The table below lists the defect formation energy, outward shift of the neighbours and maximum shift of a host atom of 18 point defects in crystals that contain phosphorus, all calculated with PBEsol in GPAW.

| crystal | crystal structure | defect | defect formation energy (eV) | mean outward shift of neighbours (Å) | max. shift of a host atom (Å) |
|---|---|---|---|---|---|
| ScAlAsP | Pmn2_1 | As-on-Al antisite, cell of 32 atoms | 1.292 | 0.046 | 0.17 |
| BP | zinc blende | P vacancy, cell of 31 atoms | 5.067 | 0.120 | 0.12 |
| Nb4BP2C | P-3m1 | C-on-P antisite, cell of 32 atoms | 2.525 | −0.117 | 0.12 |
| AlInAsP | Cc | As vacancy, cell of 31 atoms | 3.076 | −0.212 | 0.71 |
| LaFe4P12 | Im-3 | P vacancy, cell of 33 atoms | 3.386 | 0.127 | 0.24 |
| Al3AsP2 | C222 | As-on-Al antisite (next to 2 As and 2 P), cell of 24 atoms | 2.382 | 0.107 | 0.14 |
| InCuSn2P4 | I-4 | Sn-on-Cu antisite, cell of 32 atoms | 2.629 | 0.296 | 0.30 |
| Li5TiP3 | C2/c | Ti vacancy, cell of 35 atoms | 5.944 | 0.413 | 0.60 |
| MgCuP | Pnma | P-on-Cu antisite, cell of 24 atoms | 2.439 | 0.131 | 0.52 |
| In2AsP | Pm | P-on-In antisite (site 6 of 6), cell of 24 atoms | 1.855 | −0.137 | 0.22 |
| Al4AsP3 | Pm | Al vacancy (site 8 of 8), cell of 31 atoms | 4.839 | −0.141 | 0.37 |
| Nb2AsP | Cm | Nb vacancy (site 4 of 4), cell of 23 atoms | 4.178 | −0.054 | 0.15 |
| Ca3Ag3AsP2 | P-6 | Ca vacancy, cell of 26 atoms | 3.852 | −0.039 | 0.11 |
| AlBP2 | R3m | B-on-Al antisite, cell of 28 atoms | 0.044 | −0.260 | 0.29 |
| AsP | – | As-on-P antisite (site 3 of 3), sheet, cell of 36 atoms | −0.181 | 0.056 | 0.12 |
| TaNb3P4 | Cm | P vacancy (site 1 of 4), cell of 23 atoms | 4.558 | 0.013 | 0.04 |
| TaNbAsP | Cm | P vacancy (site 1 of 2), cell of 23 atoms | 4.751 | 0.012 | 0.05 |
| B12AsP | R3m | As-on-P antisite, cell of 56 atoms | 0.865 | 0.054 | 0.05 |

At one end of the range of outward shifts of the neighbours stands the Ti vacancy in Li5TiP3, with 0.413 Å. At the other end is the B-on-Al antisite in AlBP2, with −0.260 Å. Setting the defect formation energy against the outward shift of the neighbours, we find no consistent pattern in these crystals. The 5 crystals that contain aluminium have a mean outward shift of the neighbours of −0.092 Å, while the others average 0.067 Å. Each defect is neutral, and its energy is given for atoms exchanged with the pure elements.